Minimum optical phonon frequency, Poisson's ratio, elastic constant C13 and maximum zone-centre phonon frequency without LO shift of crystals of space group R3

What follows is a table of 12 crystals of space group R3 together with their minimum optical phonon frequency, Poisson's ratio, elastic constant C13 and maximum zone-centre phonon frequency without LO shift, each value calculated with PBE in the unnamed plane-wave code.

| crystal | min. optical phonon at Γ (cm⁻¹) | Poisson's ratio | C13 (GPa) | max. phonon at Γ, no LO shift (cm⁻¹) |
|---|---|---|---|---|
| HfZn2SnO6 | 41 | 0.246 | 63.72 | 691 |
| Ge3Sn3N8 | 92 | 0.293 | 65.79 | 776 |
| Li2TaNbO6 | 139 | 0.248 | 65.92 | 870 |
| Ti2CdGeO6 | 109 | 0.369 | 73.91 | 669 |
| Li2TaSbO6 | 155 | 0.202 | 89.56 | 814 |
| Cd2GeSnO6 | 79 | 0.286 | 90.75 | 668 |
| Li2TaAsO6 | 178 | 0.200 | 96.79 | 833 |
| ScAlBi2O6 | 93 | 0.335 | 97.69 | 575 |
| Ti2AlCuO6 | 72 | 0.323 | 105.16 | 692 |
| ScAlGa2O6 | 171 | 0.302 | 107.08 | 657 |
| ScGa3O6 | 149 | 0.316 | 110.61 | 638 |
| Li2TaPO6 | 172 | 0.204 | 116.71 | 902 |

Comparing the columns shows that a lower maximum zone-centre phonon frequency without LO shift mostly accompanies a higher Poisson's ratio, even if the pattern has exceptions. A counterexample appears with Ti2CdGeO6 and ScGa3O6: with 0.369 against 0.316, Ti2CdGeO6 has the higher Poisson's ratio, and still its maximum zone-centre phonon frequency without LO shift is higher, at 669 cm⁻¹ compared with 638 cm⁻¹. The comparison of Ti2AlCuO6 with Cd2GeSnO6 gives another exception. Although the Poisson's ratio of Ti2AlCuO6 is higher at 0.323, against 0.286 for Cd2GeSnO6, its maximum zone-centre phonon frequency without LO shift of 692 cm⁻¹ is higher than the 668 cm⁻¹ found for Cd2GeSnO6. With one element stepping down its group through Li2TaPO6 0.204, Li2TaAsO6 0.200, Li2TaSbO6 0.202, the Poisson's ratio follows no single direction. Among all entries, Ti2CdGeO6 shows the highest Poisson's ratio and Li2TaAsO6 the lowest Poisson's ratio, with values of 0.369 and 0.200 respectively. For HfZn2SnO6 and Li2TaNbO6, the Poisson's ratio is almost equal, at 0.246 and 0.248, whereas the maximum zone-centre phonon frequency without LO shift is clearly different, at 691 cm⁻¹ and 870 cm⁻¹.

Some of these crystals exist only on paper, and calculations like these cannot show whether all of them can be made.